### Data for crystals that contain gallium: calculated volume per atom, elastic constant C13 and elastic constant C44

We calculated the volume per atom, elastic constant C13 and elastic constant C44 of 10 crystals that contain gallium with MACE-MPA-0. The calculations were run in MACE 0.3.16, and the results are collected in the table below. It should be kept in mind that not every crystal listed here is known to be makeable. Some have so far been studied only in calculations.

```
crystal               volume per atom (Å³)  C13 (GPa)  C44 (GPa)
Ba4AlGa3Si4H4 (P3m1)                  20.9       28.1      38.21
GaIn5As5P (P3m1)                      28.3       32.0      19.53
GaIn2AsP2 (P3m1)                      25.7       37.8      23.76
GaIn2Sb2P (I-4m2)                     30.6       40.9      31.58
Al3Ga3AsP5 (P3m1)                     21.3       45.6      35.76
Ga7As3PN3 (R3m)                       17.9       49.1      33.16
ScGaCu2S4 (I-42m)                     20.3       58.5      25.65
Lu2GaInO6 (P-3m1)                     13.6       72.3      52.32
Mn3Ga2Co6Sn (P-3m1)                   12.4       77.8      72.62
GaCuO2 (P-6m2)                        11.6      129.0      39.98
```

As a rule, crystals with a higher elastic constant C13 have a smaller volume per atom, though the tendency is not strict. One exception is GaIn2Sb2P. Its elastic constant C13 is higher than that of Ba4AlGa3Si4H4 (40.9 GPa against 28.1 GPa), yet its volume per atom is larger (30.6 Å³ against 20.9 Å³).